Calculated values of isotopically pure lattice thermal conductivity at 300 K and lattice parameter a are given below for 9 crystals of space group Pmn2_1. All calculations used PBEsol and were run in the unnamed code.

| crystal | lattice thermal conductivity at 300 K, single isotopes (W/(m K)) | a (Å) |
|---|---|---|
| ZnCdSe2 | 5.2 | 4.1165 |
| ZnCdO2 | 9.3 | 3.3767 |
| InAlSb2 | 9.3 | 4.4701 |
| CdZnS2 | 10.4 | 3.9260 |
| GaAlSb2 | 26.5 | 4.3249 |
| GaAlAs2 | 30.1 | 3.9962 |
| GaAlP2 | 42.0 | 3.8469 |
| InAlN2 | 64.0 | 3.2956 |
| GaAlN2 | 136.2 | 3.1471 |

GaAlN2 shows the highest isotopically pure lattice thermal conductivity at 300 K in the table, at 136.2 W/(m K), whilst ZnCdSe2 shows the lowest, at 5.2 W/(m K). The data suggest that the lattice parameter a is generally smaller for crystals with a higher isotopically pure lattice thermal conductivity at 300 K. This does not hold for every pair. GaAlAs2 has the higher isotopically pure lattice thermal conductivity at 300 K (30.1 W/(m K) against 9.3 W/(m K) for ZnCdO2), yet its lattice parameter a is larger: 3.9962 Å against 3.3767 Å.